The table below lists 15 crystals of space group Imm2 that contain ruthenium with their density, mean nearest-neighbour distance and density of states near the Fermi level. All values were calculated with r2SCAN in VASP.

| crystal | density (g/cm³) | mean nearest-neighbour distance (Å) | DOS within 0.2 eV of the Fermi level (states/eV per atom) |
|---|---|---|---|
| Sr2RuS2O2 | 4.829 | 2.310 | 0.4 |
| CoNiRuSi6 | 5.329 | 2.320 | 0.3 |
| KAlRu2O6 | 5.602 | 1.912 | 0.6 |
| CoPdRuSi6 | 5.672 | 2.326 | 0.2 |
| LiLaRu2O6 | 6.467 | 2.032 | 0.3 |
| KLaRu2O6 | 6.506 | 2.080 | 0.3 |
| NaLaRu2O6 | 6.525 | 2.056 | 0.3 |
| CoIrRuSi6 | 6.877 | 2.307 | 0.3 |
| BaSrRu2O6 | 6.890 | 2.118 | 0.2 |
| NiCuRu | 10.339 | 2.528 | 1.4 |
| TiTaCo2Ru2 | 11.092 | 2.537 | 1.2 |
| TaNbCo2Ru2 | 11.820 | 2.559 | 1.3 |
| PtRu3 | 14.800 | 2.655 | 1.0 |
| IrRu3 | 14.985 | 2.656 | 0.8 |
| RuRe3 | 19.018 | 2.689 | 0.7 |

RuRe3 comes out on top in mean nearest-neighbour distance, at 2.689 Å, while KAlRu2O6 sits at the bottom with 1.912 Å. If you compare pairs of crystals, the one with the larger mean nearest-neighbour distance mostly also has the higher density. Compare CoNiRuSi6 with NaLaRu2O6: CoNiRuSi6 has a larger mean nearest-neighbour distance (2.320 Å versus 2.056 Å), and still its density of 5.329 g/cm³ is lower than the 6.525 g/cm³ of NaLaRu2O6. In the series LiLaRu2O6 2.032 Å, NaLaRu2O6 2.056 Å, KLaRu2O6 2.080 Å, only one element changes, moving down a group, and the mean nearest-neighbour distance increases every time.